Calculated minimum direct gap and electron affinity for films with (100) faces

Each row of the table is one of 8 films with (100) faces, and the columns give the minimum direct gap and electron affinity. These numbers were not measured but calculated, with PBEsol in VASP.

```
crystal	crystal structure	film	minimum direct gap (eV)	electron affinity (eV)
In5As4P(100)	I-4	9.6 Å	1.010	4.03
MgZn4S5(100)	I-4	4.3 Å	2.277	4.19
ZnCl2(100)	Pna2_1	9.6 Å	3.252	3.86
Al2AsP(100)	Pmn2_1	5.9 Å	1.268	4.54
ZrTiO4(100)	I-4m2	3.9 Å	3.896	3.61
RbAuO2(100)	Cmcm	7.1 Å	1.051	2.94
Cd3Br4F2(100)	I4/mmm	4.0 Å	1.669	4.72
Cd4HgTe5(100)	I-4	10.3 Å	1.004	4.17
```

Sorting the crystals by minimum direct gap does not bring any order into the electron affinity. In this table, the two properties are not clearly related. Among these crystals, the minimum direct gap is largest for ZrTiO4(100), where it reaches 3.896 eV. It is smallest for Cd4HgTe5(100), at 1.004 eV.